The ionisation energy, electron affinity and minimum direct gap shown here were obtained from optB86b-vdW calculations in VASP 6.6.1 for 7 films that contain selenium. Before these calculations, all structures had been relaxed with PBE.

\begin{tabular}{lrrrrr}
\hline
crystal & crystal structure & film & ionisation energy (eV) & electron affinity (eV) & minimum direct gap (eV) \\
\hline
Cd2SeS(11-20) & R-3m & 8.0 Å & 5.34 & 5.2 & 0.195 \\
Li5Ga5Te8Se2(11-20) & – & 11 Å, Se at the surface & 5.34 & 4.7 & 0.676 \\
Sc2GeTe3Se(100) & Imm2 & 14.5 Å & 4.91 & 4.4 & 0.705 \\
GaCuSe2(110) & I-42d & 10.1 Å & 5.32 & 4.5 & 0.862 \\
Bi2Se3(100) & Pnma & 11.7 Å & 5.53 & 4.5 & 1.038 \\
BiSbSe3(100) & Pnma & 17.4 Å & 5.47 & 4.6 & 1.057 \\
In2CdSe4(101) & I-42m & 5.3 Å & 5.95 & 4.7 & 1.244 \\
\hline
\end{tabular}

Crystals with a larger minimum direct gap tended to have a higher ionisation energy as well. An exception to this was Sc2GeTe3Se(100): its minimum direct gap (0.705 eV) was larger than that of Cd2SeS(11-20) (0.195 eV), but its ionisation energy (4.91 eV) was lower than that of Cd2SeS(11-20) (5.34 eV). The largest minimum direct gap in the table was found for In2CdSe4(101), at 1.244 eV, while the smallest minimum direct gap was that of Cd2SeS(11-20), at 0.195 eV.